# Calculated mean nearest-neighbour distance, density and maximum zone-centre phonon frequency without LO shift of crystals of four elements

We report here the mean nearest-neighbour distance, density and maximum zone-centre phonon frequency without LO shift of 7 crystals of four elements, each calculated with PBEsol in Quantum ESPRESSO 7.5.

| crystal | structure | mean nearest-neighbour distance (Å) | density (g/cm³) | max. phonon at Γ, no LO shift (cm⁻¹) |
|---|---|---|---|---|
| GaHgSbTe | R3m | 2.6761 | 6.9 | 206.3 |
| MgZn2CdSe4 | Cm | 2.4812 | 4.9 | 305.4 |
| Zn4TeSeS2 | Pmm2 | 2.4007 | 5.0 | 302.5 |
| TaNbCN | P4/mmm | 2.2025 | 11.6 | 573.4 |
| GaInAg2O4 | P-3m1 | 2.0664 | 7.3 | 659.9 |
| AlGaIn2O4 | P-3m1 | 2.0382 | 6.7 | 700.5 |
| KCSN | Pbcm | 1.7324 | 2.0 | 2065.8 |

The mean nearest-neighbour distance ranges from 1.7324 Å for KCSN to 2.6761 Å for GaHgSbTe. Across the table, maximum zone-centre phonon frequency without LO shift and mean nearest-neighbour distance broadly move in opposite directions. For MgZn2CdSe4 and Zn4TeSeS2, the trend does not hold: the maximum zone-centre phonon frequency without LO shift is 305.4 cm⁻¹ for MgZn2CdSe4 and 302.5 cm⁻¹ for Zn4TeSeS2, whereas the mean nearest-neighbour distance is 2.4812 Å and 2.4007 Å, respectively, so the mean nearest-neighbour distance of MgZn2CdSe4 is larger.